Below: mean nearest-neighbour distance and work function for 15 films with (110) faces, as calculated with LDA in VASP.

| crystal | crystal structure | film | mean nearest-neighbour distance (Å) | work function (eV) |
|---|---|---|---|---|
| Co2NiSi6(110) | Immm | 6.1 Å | 2.265 | 5.2 |
| Ru(110) | fcc | 13.2 Å | 2.577 | 4.7 |
| CuAsN2(110) | I-42d | 9.6 Å | 1.828 | 5.5 |
| PbSe(110) | – | 15 Å, Pb at the surface | 2.929 | 4.6 |
| Na3Pb2(110) | C2/m | 10.1 Å | 3.164 | 2.5 |
| Fe2CoNi(110) | Pmmm | 7.9 Å | 2.394 | 5.4 |
| MgAg(110) | CsCl type | 11.4 Å | 2.771 | 4.3 |
| HgPd(110) | P4/mmm | 12.7 Å | 2.779 | 4.9 |
| VN(110) | zinc blende | 10.8 Å | 1.844 | 4.8 |
| Al2CuAg(110) | P4mm | 4.0 Å | 2.567 | 4.6 |
| Nb(110) | bcc | 13.8 Å | 2.762 | 4.8 |
| Mo(110) | bcc | 4.4 Å | 2.525 | 4.7 |
| BP(110) | zinc blende | 4.8 Å | 1.910 | 6.0 |
| ZnSnP2(110) | I-42d | 5.9 Å | 2.360 | 5.3 |
| Li2AgSn(110) | Heusler | 8.9 Å | 2.785 | 3.8 |

The largest mean nearest-neighbour distance in the table was found for Na3Pb2(110), at 3.164 Å. The smallest mean nearest-neighbour distance was that of CuAsN2(110), at 1.828 Å. In most cases, a crystal with a larger mean nearest-neighbour distance showed a smaller work function. Against this tendency, the work function of Fe2CoNi(110) (5.4 eV) was larger than that of VN(110) (4.8 eV), even though Fe2CoNi(110) had the larger mean nearest-neighbour distance (2.394 Å against 1.844 Å). Another exception was found for HgPd(110) and Al2CuAg(110). HgPd(110) showed a larger mean nearest-neighbour distance than Al2CuAg(110), 2.779 Å against 2.567 Å, while its work function was larger, 4.9 eV against 4.6 eV.